Crystals that contain sulfur: effective hole mass and Young's modulus

This table contains calculated values of the effective hole mass and Young's modulus for 12 crystals that contain sulfur. The calculations were made with PBEsol in Quantum ESPRESSO 7.5.

| crystal | hole mass (mₑ) | Young's modulus (GPa) |
|---|---|---|
| FeSeS (P2/m) | 0.69 | 272 |
| MgS (rock salt) | 0.48 | 134 |
| NaNbS2 (P6_3/mmc) | 0.64 | 130 |
| GaInS2 (Pmn2_1) | 0.44 | 62 |
| ZnCdHgS3 (P3m1) | 0.17 | 54 |
| MgS (zinc blende) | 0.66 | 49 |
| Cd4SeS3 (P-43m) | 0.22 | 46 |
| MgCd4Se4S (Imm2) | 0.23 | 43 |
| AlPS4 (I-4) | 0.88 | 40 |
| Cd6Te5S (P31m) | 0.17 | 38 |
| Mg3Te2S (P3m1) | 0.44 | 35 |
| SrWS4 (I4_1/a) | 1.26 | 32 |

Sorting by the effective hole mass does not bring the Young's modulus into any recognisable order. Averaged over the 4 crystals that contain cadmium, the effective hole mass is 0.20 mₑ. Over the other crystals it is 0.69 mₑ.